Sheets that contain germanium: electron affinity and ionisation energy

The following table collects calculated electron affinity and ionisation energy for 18 sheets that contain germanium. We obtain them with HSE06@PBE in GPAW 26.7.0. The crystal structures come from an earlier relaxation with PBE.

\begin{tabular}{lrr}
\hline
crystal & electron affinity (eV) & ionisation energy (eV) \\
\hline
SiGeSn2Se8 & 5.6 & 6.186 \\
SiGeSn2Se4S4 & 5.5 & 6.539 \\
SiGeSn2Se2S6 & 5.5 & 6.739 \\
SiGeSn2S8 & 5.5 & 7.015 \\
SiGeSn2Se6S2 & 5.5 & 6.374 \\
ZnGeCl6 & 4.9 & 8.796 \\
Zn3Si2GeCl18 & 4.9 & 8.625 \\
InGeBiSe4 & 4.8 & 5.944 \\
GeBiSbSe4 & 4.6 & 5.792 \\
GeBiSbTe2Se2 & 4.5 & 5.735 \\
YGeSbSe4 & 4.4 & 6.069 \\
Ge2NCl & 3.8 & 4.990 \\
GeAsSe & 3.6 & 6.178 \\
Ge4TeSe3 & 3.2 & 4.659 \\
GeTe & 3.2 & 4.391 \\
Ge4TeSe2S & 3.1 & 4.612 \\
GeO & 2.6 & 6.234 \\
GeSnO2 & 2.3 & 5.883 \\
\hline
\end{tabular}

Of all entries, SiGeSn2Se8 has the largest electron affinity, at 5.6 eV, and GeSnO2 the smallest electron affinity, at 2.3 eV. Crystals with a higher ionisation energy mostly have a larger electron affinity as well. GeO runs against this tendency: its ionisation energy is higher than that of GeBiSbTe2Se2 (6.234 eV against 5.735 eV), yet its electron affinity is smaller (2.6 eV against 4.5 eV). Compare InGeBiSe4 and GeSnO2: the ionisation energy is 5.944 eV and 5.883 eV, nearly equal, while the electron affinity is 4.8 eV and 2.3 eV.